## Calculated mean nearest-neighbour distance, bulk modulus and Debye temperature for crystals of space group Pnma that contain oxygen

The table below gives the mean nearest-neighbour distance, bulk modulus and Debye temperature of 12 crystals of space group Pnma that contain oxygen, calculated with MACE-MPA-0 in MACE 0.3.16.

<table>
<tr><th>crystal</th><th>mean nearest-neighbour distance (Å)</th><th>bulk modulus (GPa)</th><th>elastic Debye temperature (K)</th></tr>
<tr><td>CuBiO2</td><td>2.1008</td><td>78</td><td>198.6</td></tr>
<tr><td>ZnTeO4</td><td>1.8804</td><td>48</td><td>268.1</td></tr>
<tr><td>ZnSiO3</td><td>1.8514</td><td>233</td><td>782.1</td></tr>
<tr><td>Ba2CdO3</td><td>2.4474</td><td>70</td><td>272.2</td></tr>
<tr><td>SrGaBO4</td><td>1.6834</td><td>111</td><td>487.5</td></tr>
<tr><td>Y2ZrO5</td><td>2.1456</td><td>115</td><td>451.0</td></tr>
<tr><td>SrCaO2</td><td>2.3757</td><td>84</td><td>411.7</td></tr>
<tr><td>Sc2O3</td><td>2.1149</td><td>137</td><td>577.3</td></tr>
<tr><td>SrZrO3</td><td>2.2099</td><td>148</td><td>537.3</td></tr>
<tr><td>GaSnBO4</td><td>1.6606</td><td>71</td><td>398.2</td></tr>
<tr><td>Y2O3</td><td>2.2900</td><td>133</td><td>468.2</td></tr>
<tr><td>SrMgO2</td><td>2.1486</td><td>78</td><td>463.6</td></tr>
</table>

In most cases, going to a crystal with a higher bulk modulus also brings a higher Debye temperature. A counterexample is CuBiO2, which has a higher bulk modulus than Ba2CdO3 (78 GPa against 70 GPa) and still a Debye temperature that is lower (198.6 K against 272.2 K). The highest Debye temperature in the table belongs to ZnSiO3, at 782.1 K, and the lowest to CuBiO2, at 198.6 K.